## Work function, mean nearest-neighbour distance and surface energy for a set of films with (100) faces that contain gold

PBEsol calculations in the unnamed code give the work function, mean nearest-neighbour distance and surface energy of the 18 films with (100) faces that contain gold listed here.

| crystal | crystal structure | film | work function (eV) | mean nearest-neighbour distance (Å) | surface energy (J/m²) |
|---|---|---|---|---|---|
| V8Au(100) | I4/mmm | 8.9 Å | 3.83 | 2.48 | 3.05 |
| Nb8Au(100) | I4/mmm | 14.5 Å | 3.91 | 2.76 | 3.04 |
| LaCuAuGe2(100) | I-4m2 | 10.7 Å | 4.03 | 2.63 | 1.30 |
| AuSn2(100) | Pbca | 6.9 Å | 4.17 | 2.72 | 0.70 |
| InAu3BiSb(100) | P2_1/m | 14.8 Å | 4.22 | 2.78 | 0.52 |
| Ag8Au(100) | I4/mmm | 8.6 Å | 4.27 | 2.80 | 1.19 |
| AuSn2Sb2(100) | Aea2 | 6.6 Å | 4.27 | 2.74 | 0.39 |
| AuSn4(100) | Ccce | 13.1 Å | 4.29 | 2.78 | 0.69 |
| CuAuSn(100) | I4/mmm | 4.1 Å | 4.33 | 2.59 | 0.99 |
| CuAuSn8(100) | C222 | 9.7 Å | 4.34 | 2.70 | 0.67 |
| Cu2AuSn3(100) | C2/m | 10.9 Å | 4.39 | 2.62 | 0.85 |
| SrZnAu5(100) | I-4m2 | 10.7 Å | 4.58 | 2.77 | 1.03 |
| CuAu5Sn6(100) | C2/m | 13.2 Å | 4.66 | 2.73 | 0.80 |
| InAu3Sb2(100) | I4/mmm | 7.9 Å | 4.67 | 2.76 | 0.76 |
| CoAuSi2(100) | Pmn2_1 | 7.0 Å | 4.82 | 2.27 | 1.56 |
| AuSnAs(100) | C2 | 10.0 Å | 4.88 | 2.54 | 0.44 |
| AgAu3(100) | I4/mmm | 8.1 Å | 4.96 | 2.84 | 1.20 |
| AgAu2Pt3(100) | C2 | 7.0 Å | 5.65 | 2.75 | 1.37 |

The surface energy is highest for V8Au(100) and lowest for AuSn2Sb2(100), at 3.05 J/m² and 0.39 J/m². No clear link between surface energy and mean nearest-neighbour distance appears in these data. The mean surface energy is 0.69 J/m² among the 8 crystals that contain tin and 1.50 J/m² among the rest.